Table: ionisation energy, electron affinity and band gap of films with (100) faces

Below are ionisation energy, electron affinity and band gap of 8 films with (100) faces. All values come from rSCAN calculations run in VASP. The crystal structures had been relaxed with PBEsol before these calculations.

| crystal | crystal structure | film | ionisation energy (eV) | electron affinity (eV) | band gap (eV) |
|---|---|---|---|---|---|
| GeO2(100) | rutile | 13.3 Å | 8.9 | 6.3 | 2.6 |
| SnO2(100) | P4_2/mnm | 11.9 Å | 8.5 | 6.6 | 1.9 |
| CaHgF4(100) | Cmmm | 10.9 Å | 8.3 | 6.0 | 2.3 |
| TiO2(100) | P4_2/mnm | 11.5 Å | 8.1 | 5.7 | 2.4 |
| Ag2Se(100) | P2_12_12_1 | 9.0 Å | 5.7 | 4.2 | 1.4 |
| ZrO2(100) | P4_2/nmc | 9.0 Å | 5.4 | 1.9 | 3.5 |
| Ga3Sb2As(100) | I-4m2 | 8.4 Å | 4.8 | 4.1 | 0.7 |
| ZrSe2(100) | Pca2_1 | 13.3 Å | 4.3 | 3.2 | 1.0 |

Crystals with a higher ionisation energy mostly have a larger electron affinity. GeO2(100) and SnO2(100) run against this: GeO2(100) has the higher ionisation energy (8.9 eV against 8.5 eV), yet its electron affinity is smaller, 6.3 eV against 6.6 eV.